This table collects calculated values of band gaps for 11 crystals that contain oxygen. The calculations used PBEsol+U as implemented in SIESTA. The structures used here come from an earlier relaxation with PBE. The column of mean atomic masses is taken from the formulas rather than computed.

| crystal | band gap (eV) | mean atomic mass (u) |
|---|---|---|
| NaCuO (I4/mmm) | 1.538 | 34.18 |
| TiO2 (Pnma) | 3.360 | 26.62 |
| Rb3AgO2 (R-3c) | 1.644 | 66.05 |
| TiSnO4 (P2_1/c) | 2.224 | 38.43 |
| InAgMo2O8 (I-4) | 0.765 | 45.22 |
| ScGaCu2O4 (P-3m1) | 1.031 | 38.22 |
| BaTiO3 (cubic perovskite) | 2.014 | 46.64 |
| GaFeSb2O6 (R3) | 1.824 | 46.51 |
| La3AlO6 (Amm2) | 2.916 | 53.97 |
| SiGeO4 (P-3m1) | 3.429 | 27.45 |
| Li8GePbO8 (Amm2) | 1.904 | 25.74 |

No clear trend links the mean atomic mass to the band gap here. At 3.429 eV, the band gap of SiGeO4 is the largest in the table. At the other end stands InAgMo2O8, with 0.765 eV.